## Crystals that contain bromine: band gap and volume per atom

Listed here are 13 crystals that contain bromine together with their band gap and volume per atom. The values were computed with PBE in CP2K.

```
crystal            structure  band gap (eV)  volume per atom (Å³)
K2WBr5Cl                I4mm          0.000                31.909
Ti2PBr                 P-6m2          0.000                17.177
SnIBr                 P4/nmm          1.321                37.208
LiCuBrCl                 R3m          1.130                22.519
Li2BrCl               P4/mmm          5.355                19.255
Pb2SbBr                 P3m1          0.379                40.171
Rb2CdSnBr6            P4/mmm          0.000                37.937
Cs4SnPBr3              P-6m2          0.000                53.853
Nb3As3IBr2                Cm          0.000                24.432
Ca2SbBr                P-6m2          1.153                38.694
CuAg2Br2Cl              P3m1          0.000                22.190
YBr3               ReO3 type          2.938                43.329
CsGeBr3     cubic perovskite          0.762                35.519
```

In this table the band gap and the volume per atom show no clear relation.